Band gap, volume per atom and density for crystals of space group P-3m1

Below you will find 17 crystals of space group P-3m1. Their band gap, volume per atom and density were computed with HSE06+D3 in VASP.

```
crystal      band gap (eV)  volume per atom (Å³)  density (g/cm³)
ZrMo2O8                4.7                  16.4            3.777
HfW2O8                 5.3                  16.7            6.105
ZrW2O8                 5.0                  16.8            5.261
WSeS                   1.5                  19.1            8.554
PtSn3S8                2.4                  22.1            5.047
ZrHf3S8                1.9                  22.9            5.345
Zr2SeS3                1.4                  23.9            4.132
Sb2S3                  1.0                  24.8            4.551
Zr2Se3S                1.1                  25.3            4.936
Mg2In2Te2S3            2.0                  26.1            4.447
In2Se3                 0.8                  26.1            5.929
Bi4P2Se3               0.7                  26.9            7.794
Sb2Se3                 0.6                  27.7            5.763
Bi4As2Se3              0.7                  27.8            8.104
Bi4Sb2Se3              0.7                  30.0            8.100
Sb2Te3                 0.6                  33.1            6.288
In2TeSe                1.0                  33.2            5.454
```

The mean band gap is 5.0 eV for the 3 crystals that contain oxygen and 1.2 eV for all others. If you compare pairs of crystals, the one with the larger volume per atom mostly has the smaller band gap. Not every pair follows this. For In2TeSe the volume per atom is 33.2 Å³ and the band gap is 1.0 eV. For Sb2Se3 they are 27.7 Å³ and 0.6 eV. So the larger volume per atom here comes with the larger band gap. Another exception is Mg2In2Te2S3: it has a larger volume per atom than Zr2SeS3 (26.1 Å³ versus 23.9 Å³), but its band gap is larger (2.0 eV versus 1.4 eV).